# Computed values of work function and density of states near the Fermi level for films with (001) faces

Calculated values of the work function and density of states near the Fermi level are given below for 8 films with (001) faces. They were obtained with RPBE, using SIESTA. Prior to these calculations, the structures had been relaxed with PBE.

| crystal | crystal structure | film | work function (eV) | DOS within 0.2 eV of the Fermi level (states/eV per atom) |
|---|---|---|---|---|
| HfC(001) | rock salt | 13.9 Å | 3.7 | 0.13 |
| HfN(001) | rock salt | 13.6 Å | 1.8 | 0.27 |
| AlPd(001) | – | 7 Å, Al at the surface | 4.2 | 0.31 |
| PdSe2(001) | Pa-3 | 12.5 Å | 4.8 | 0.45 |
| TiN(001) | rock salt | 4.2 Å | 2.2 | 0.50 |
| Al2Co(001) | P2/m | 19.0 Å | 4.1 | 0.60 |
| NiO(001) | rock salt | 6.3 Å | 3.9 | 0.77 |
| Fe(001) | bcc | 5.7 Å | 3.3 | 1.24 |

Of all entries, the density of states near the Fermi level of Fe(001) is the highest, with 1.24 states/eV per atom. The density of states near the Fermi level of HfC(001) is the lowest, with 0.13 states/eV per atom. For these crystals, knowledge of the work function gives no clear indication of the density of states near the Fermi level.